Calculated elastic constant C33 and minimum optical phonon frequency for crystals that contain strontium

For 8 crystals that contain strontium I calculated the elastic constant C33 and minimum optical phonon frequency with PET-OMAD-S, using UPET. The results are in the table.

```
crystal             C33 (GPa)  min. optical phonon at Γ (cm⁻¹)
SrAlSnH (P3m1)           45.2                           109.47
SrMg4Si3 (P4/mmm)       104.2                           103.63
SrHCl (P6_3/mmc)         87.0                            84.52
SrMg2Sb2 (P-3m1)         61.1                            75.05
BaSrPI (R3m)             39.6                            55.94
KSr2AsI2 (P-6m2)         44.0                            45.35
SrMgSe2 (P4/mmm)        116.8                           -51.26
Sr2TiNbSe6 (P-3m1)       91.9                           -64.13
```

I could not see any clear link between the elastic constant C33 and the minimum optical phonon frequency in these results. SrAlSnH had the highest minimum optical phonon frequency in the table (109.47 cm⁻¹), and Sr2TiNbSe6 had the lowest minimum optical phonon frequency (-64.13 cm⁻¹). The table of phonon frequencies used negative values to mark imaginary frequencies. A structure with one of these was not stable as it stood.